This table holds calculated band gaps for 11 crystals of space group Cm. The method is HSE06, and the program is VASP. The geometries come from an earlier relaxation with PBE+D3(BJ), not from the method used for the values. The mean atomic mass is read off the formula. It is not an output of the calculations. Whether all of these crystals can be made is not something these calculations show. Some are known only on paper.

| crystal | band gap (eV) | mean atomic mass (u) |
|---|---|---|
| Bi2Sb2TeSe3S2 | 0.57 | 109 |
| In6Te2Se3S | 1.19 | 101 |
| Sc2Bi2Te3S3 | 1.22 | 99 |
| W3Se2S4 | 1.35 | 93 |
| WMoSe3S | 1.27 | 91 |
| W2MoSe3S3 | 1.41 | 89 |
| W3SeS5 | 1.48 | 88 |
| W3MoS8 | 1.46 | 75 |
| WMoS4 | 1.38 | 68 |
| MgCdBr2Cl2 | 4.64 | 61 |
| VInN2Cl2 | 2.73 | 44 |

Crystals with a higher mean atomic mass mostly have a smaller band gap. Compare W3SeS5 and WMoS4. The mean atomic mass of W3SeS5 is higher, 88 u against 68 u, but its band gap is larger: 1.48 eV against 1.38 eV. The 6 crystals that contain selenium have a mean band gap of 1.21 eV. The others average 2.29 eV.